This table gives calculated values of the effective electron mass and band gap for 7 crystals of four elements. The calculations used PBE+D3(BJ) as implemented in GPAW 26.7.0. The calculations start from structures that had already been relaxed with r2SCAN. The mean atomic mass follows from the formula alone and does not come from the calculations.

```
crystal       structure  electron mass (mₑ)  mean atomic mass (u)  band gap (eV)
ZnCd6HgSe8           P1               0.049                 98.26           0.44
Cd4TeSe2S            Cm               0.063                 95.91           0.34
Mg3Zn3Cd2Te8       Cmm2               0.115                 94.67           1.42
Mg3Zn3Cd2Se8       Cmm2               0.126                 70.35           1.48
CaMg2CdSe4           Cm               0.195                 64.62           1.96
Mg3Zn3Cd2S8        Cmm2               0.198                 46.90           2.18
ZnCdSi2O6            R3               0.310                 33.00           2.94
```

Reading the table in order of mean atomic mass gives the crystals in exactly the reverse of their order by effective electron mass. The series Mg3Zn3Cd2S8 0.198 mₑ, Mg3Zn3Cd2Se8 0.126 mₑ, Mg3Zn3Cd2Te8 0.115 mₑ differs only in one element, taken from successive rows of the same group. The effective electron mass falls with each step.